The table lists density of states near the Fermi level and substitution energy for 10 nitrogen-doped crystals, calculated with r2SCAN+D3(BJ)-ATM in the unnamed plane-wave code.

```
crystal	crystal structure	defect	DOS within 0.4 eV of the Fermi level (states/eV per atom)	substitution energy (eV)
NbSiC2	P6_3mc	N-doped, cell of 32 atoms	0.358	-1.9
IrO2	P4_2/mnm	N-doped, cell of 24 atoms	0.435	1.9
V2AlC	P6_3/mmc	N-doped, cell of 32 atoms	0.534	-1.3
TaSiC2	P3m1	N-doped, cell of 48 atoms	0.144	-1.1
Nb3S4	P6_3/m	N-doped, cell of 28 atoms	0.398	1.5
NbWSi2C4	P3m1	N-doped, cell of 32 atoms	0.303	-1.6
ScB2	P6/mmm	N-doped, cell of 24 atoms	0.258	0.6
AcH2	fluorite	N-doped, cell of 48 atoms	0.274	-1.1
NbS2	CdI2 type	N-doped, cell of 27 atoms	0.426	0.8
CuAsS	Pnma	N-doped, cell of 24 atoms	0.181	2.0
```

Across these entries the substitution energy and the density of states near the Fermi level vary without a clear pattern between them. Of all entries, N-doped V2AlC has the highest density of states near the Fermi level at 0.534 states/eV per atom, while N-doped TaSiC2 has the lowest at 0.144 states/eV per atom.